# Calculated birefringence, mean nearest-neighbour distance, refractive index and density of crystals of space group P6_3/mmc

The table below lists the birefringence, mean nearest-neighbour distance, refractive index and density of 9 crystals of space group P6_3/mmc, all calculated with PBE in the unnamed code.

```
crystal  birefringence, extraordinary less ordinary index  mean nearest-neighbour distance (Å)  long-wavelength refractive index  density (g/cm³)
LaAgO2                                              -0.04                                 2.15                             2.178              5.9
ScAgO2                                              -0.08                                 2.10                             2.426              5.4
AlCuO2                                              -0.32                                 1.89                             2.364              5.0
YCuO2                                               -0.12                                 1.94                             2.215              4.9
YAlO3                                               -0.04                                 1.95                             1.951              4.5
CuScO2                                              -0.16                                 1.91                             2.433              4.5
LiGaO2                                              -0.25                                 1.83                             1.895              4.0
AlN                                                  0.11                                 1.91                             2.162              3.4
CaClF                                               -0.01                                 2.54                             1.706              2.8
```

On the whole, the mean nearest-neighbour distance and the birefringence go up together: a larger mean nearest-neighbour distance tends to come with a higher birefringence. ScAgO2 and AlN do not follow this. The mean nearest-neighbour distance of ScAgO2 is larger (2.10 Å versus 1.91 Å), but its birefringence of -0.08 is lower than the 0.11 of AlN.